For 6 crystals that contain phosphorus, minimum direct gaps were calculated with PBEsol, using GPAW 26.7.0. The table gives the results. The crystal structures were relaxed beforehand with HSE06. The mean atomic mass is not a calculated result. It follows from the formula.

| crystal | mean atomic mass (u) | minimum direct gap (eV) |
|---|---|---|
| Al3BP4 (Amm2) | 27.0 | 1.034 |
| B2AsP (P-4m2) | 31.9 | 0.895 |
| Al3GaP4 (Amm2) | 34.3 | 1.508 |
| Al4GaAsP4 (Cm) | 37.6 | 1.783 |
| Al3InP4 (Amm2) | 40.0 | 1.417 |
| Ga3PN2 (Cmc2_1) | 44.7 | 1.814 |

Ga3PN2 has the largest minimum direct gap in the table, 1.814 eV. B2AsP has the smallest, 0.895 eV. Crystals with a higher mean atomic mass mostly have a larger minimum direct gap as well. The tendency does not always hold. For B2AsP, the mean atomic mass is higher than for Al3BP4 (31.9 u against 27.0 u), and still its minimum direct gap is smaller (0.895 eV against 1.034 eV).